## Point defects in crystals that contain gallium and their calculated maximum shift of a host atom and outward shift of the neighbours

For 7 point defects in crystals that contain gallium, the maximum shift of a host atom and outward shift of the neighbours were calculated with PBE, using VASP, and the results are collected in the table.

| crystal | crystal structure | defect | max. shift of a host atom (Å) | mean outward shift of neighbours (Å) |
|---|---|---|---|---|
| YGa5Co | P4/mmm | Ga-on-Co antisite, cell of 28 atoms | 0.121 | 0.12 |
| Ga5InAs5P | Cm | P-on-Ga antisite (site 2 of 5), cell of 36 atoms | 0.061 | 0.02 |
| GaInAsP | P3m1 | Ga-on-As antisite (next to 3 Ga and 1 In), cell of 32 atoms | 0.058 | 0.01 |
| GaIn2N3 | P3m1 | N vacancy (site 3 of 6), cell of 35 atoms | 0.328 | 0.05 |
| ScAlGa2N4 | R3m | Ga vacancy (site 2 of 2), +0.8% biaxial strain in the (0001) plane, cell of 31 atoms | 0.122 | 0.11 |
| AlGa3In2Sb6 | Cm | In-on-Sb antisite (site 1 of 6), cell of 24 atoms | 0.099 | 0.00 |
| GaN | zinc blende | N vacancy, cell of 31 atoms | 0.033 | -0.03 |

The outward shift of the neighbours and the maximum shift of a host atom move mostly in the same direction: a larger outward shift of the neighbours usually goes with a larger maximum shift of a host atom. The tendency does not hold for the Ga-on-Co antisite in YGa5Co compared with the N vacancy in GaIn2N3. With 0.12 Å its outward shift of the neighbours is larger than the 0.05 Å of the N vacancy in GaIn2N3, while its maximum shift of a host atom of 0.121 Å is smaller than 0.328 Å.